The table lists the maximum shift of a host atom and density of states near the Fermi level of 8 point defects in crystals that contain antimony, calculated with PBEsol in the unnamed code.

| crystal | crystal structure | defect | max. shift of a host atom (Å) | DOS within 0.4 eV of the Fermi level (states/eV per atom) |
|---|---|---|---|---|
| Pa3Sb4 | I-43d | Pa interstitial, cell of 29 atoms | 0.34 | 1.96 |
| InBiSbAs | R3m | As-on-Bi antisite, cell of 28 atoms | 0.26 | 0.54 |
| In4BSb3As2 | R3m | In vacancy (next to 1 As and 3 Sb), cell of 29 atoms | 0.49 | 0.23 |
| AlB5Sb6 | P3m1 | B vacancy (site 5 of 5), cell of 47 atoms | 0.11 | 0.16 |
| ScSbTe2Se | R3m | Sb-on-Te antisite (next to 3 Sb), −1% biaxial strain in the (0001) plane, cell of 35 atoms | 0.16 | 0.11 |
| GeSb2Te4 | R-3m | Te interstitial, cell of 29 atoms | 0.96 | 0.48 |
| Nb6BiSb | Pm-3 | Nb vacancy, cell of 31 atoms | 0.10 | 0.70 |
| In7Sb2As5 | Immm | Sb vacancy, cell of 27 atoms | 0.16 | 0.45 |

There is no clear relation between the maximum shift of a host atom and the density of states near the Fermi level of these crystals. Of all entries, the Pa interstitial in Pa3Sb4 has the highest density of states near the Fermi level and the Sb-on-Te antisite in ScSbTe2Se the lowest: 1.96 states/eV per atom and 0.11 states/eV per atom.